The table lists the Debye temperature and longitudinal speed of sound of 7 crystals that contain carbon, calculated with PET-OMAD-S in UPET. The mean atomic mass column reflects the formula of each crystal, not a computed value.

| crystal | structure | elastic Debye temperature (K) | longitudinal speed of sound (km/s) | mean atomic mass (u) |
|---|---|---|---|---|
| Ge5SnC6 | Cm | 638 | 7.4 | 46.16 |
| V2AlC | R-3m | 565 | 7.2 | 35.22 |
| HfNbC2 | P4/nmm | 570 | 6.7 | 73.85 |
| Hf4C3N | Pm-3m | 519 | 6.0 | 95.50 |
| Ta2Nb4C3 | P-3m1 | 381 | 5.4 | 85.51 |
| Mg6SiTe2C | Fm-3m | 338 | 5.2 | 44.11 |
| Nb2Ge2SnC | I-4m2 | 219 | 3.9 | 76.97 |

The longitudinal speed of sound ranges from 3.9 km/s for Nb2Ge2SnC up to 7.4 km/s for Ge5SnC6. The Debye temperature and the longitudinal speed of sound mostly increase together across the table. The trend fails for HfNbC2 against V2AlC: HfNbC2 leads in Debye temperature (570 K against 565 K), but its longitudinal speed of sound is lower (6.7 km/s against 7.2 km/s). Splitting the table, the 3 crystals that contain niobium give a mean longitudinal speed of sound of 5.3 km/s, the remaining ones 6.5 km/s.